This table gives the change in volume per atom, distance to the site's neighbours and substitution energy of 13 germanium-doped crystals that contain arsenic. The values are results of calculations with PBEsol in VASP 6.6.1.

| crystal | crystal structure | defect | change in volume (%) | mean distance to neighbours (Å) | substitution energy (eV) |
|---|---|---|---|---|---|
| B3AsP2 | Pmm2 | Ge-doped, cell of 24 atoms | 4.682 | 2.272 | 2.5 |
| Al2AsP | R3m | Ge-doped, cell of 28 atoms | 0.280 | 2.436 | 1.9 |
| K2Be2AsP | P-6m2 | Ge-doped, cell of 24 atoms | 0.700 | 2.216 | 1.9 |
| Mg2AsH | P4/mmm | Ge-doped, cell of 32 atoms | 0.305 | 2.756 | 1.4 |
| GaIn5As5P | P3m1 | Ge-doped, cell of 36 atoms | -0.036 | 2.585 | 1.1 |
| AlB2Sb2As | P3m1 | Ge-doped, cell of 24 atoms | -0.212 | 2.040 | 1.0 |
| GaInAsP | R3m | Ge-doped, cell of 32 atoms | -0.123 | 2.429 | 1.0 |
| Al4Sb3As | P-43m | Ge-doped, cell of 32 atoms | -1.388 | 2.462 | 0.7 |
| Al2Ga2SbAs3 | Pmm2 | Ge-doped, cell of 32 atoms | -1.443 | 2.440 | 0.6 |
| Al3SbAs2 | P3m1 | Ge-doped, cell of 24 atoms | -2.164 | 2.450 | 0.5 |
| ZnSiAs2 | I-42d | Ge-doped, cell of 32 atoms | 0.587 | 2.435 | 0.2 |
| PbAs2O6 | P-31m | Ge-doped, cell of 27 atoms | -2.360 | 1.905 | 0.0 |
| Cu3AsS4 | P-43m | Ge-doped, cell of 32 atoms | -0.357 | 2.275 | -1.1 |

The change in volume per atom and the substitution energy tend to rise together. Where the change in volume per atom is larger, the substitution energy is mostly higher too. Compare Ge-doped ZnSiAs2 and Ge-doped AlB2Sb2As. The change in volume per atom of Ge-doped ZnSiAs2 is larger, at 0.587 % against -0.212 %. Yet its substitution energy is lower: 0.2 eV against 1.0 eV.

The same holds for Ge-doped Cu3AsS4 and Ge-doped Al3SbAs2. The change in volume per atom of Ge-doped Cu3AsS4 is -0.357 %, and that of Ge-doped Al3SbAs2 is -2.164 %. Thus Ge-doped Cu3AsS4 has the larger change in volume per atom. Its substitution energy of -1.1 eV is nevertheless lower than the 0.5 eV of Ge-doped Al3SbAs2. Consider the 5 crystals that contain phosphorus. Their mean change in volume per atom is 1.101 %. The remaining crystals average -0.879 %.